Listed below are the maximum shift of a host atom, defect formation energy and outward shift of the neighbours of 9 point defects in crystals that contain palladium. All values are calculated, with PET-OMat-S as the method and UPET 0.3.1 as the program.

\begin{tabular}{lrrrrr}
\hline
crystal & crystal structure & defect & max. shift of a host atom (Å) & defect formation energy (eV) & mean outward shift of neighbours (Å) \\
\hline
V2FePd & P4/mmm & V-on-Fe antisite, cell of 32 atoms & 0.230 & 0.50 & 0.063 \\
PdPtSi & P-62m & Pd vacancy, cell of 26 atoms & 0.088 & 1.28 & -0.019 \\
PdRuSi4 & R-3m & Si vacancy (4-fold site), cell of 23 atoms & 0.212 & 0.85 & 0.021 \\
Ni3Pd2 & I4/mmm & Pd-on-Ni antisite (next to 4 Ni and 8 Pd), cell of 25 atoms & 0.054 & 0.08 & 0.041 \\
PdPt3Si3Ge & Pm & Pt vacancy (next to 1 Ge, 2 Pd, 2 Pt and 5 Si), cell of 31 atoms & 0.225 & 2.16 & -0.086 \\
Pd2TeSe3 & P2\_1 & Pd-on-Te antisite, cell of 24 atoms & 1.012 & 1.57 & -0.314 \\
NiPdSi & P-62m & Pd-on-Ni antisite, cell of 27 atoms & 0.079 & -0.02 & 0.063 \\
Pd3Sn & Cu3Au type & Pd vacancy, cell of 31 atoms & 0.041 & 0.56 & -0.035 \\
Fe3Pd & Cu3Au type & Pd vacancy, cell of 31 atoms & 0.076 & 2.01 & -0.076 \\
\hline
\end{tabular}

Crystals with a higher defect formation energy tend to have a smaller outward shift of the neighbours, although the relation is not strict. The V-on-Fe antisite in V2FePd and the Pd-on-Ni antisite in Ni3Pd2 form an exception: the higher defect formation energy belongs to the V-on-Fe antisite in V2FePd (0.50 eV, compared with 0.08 eV), whereas its outward shift of the neighbours (0.063 Å) is larger than that of the Pd-on-Ni antisite in Ni3Pd2 (0.041 Å).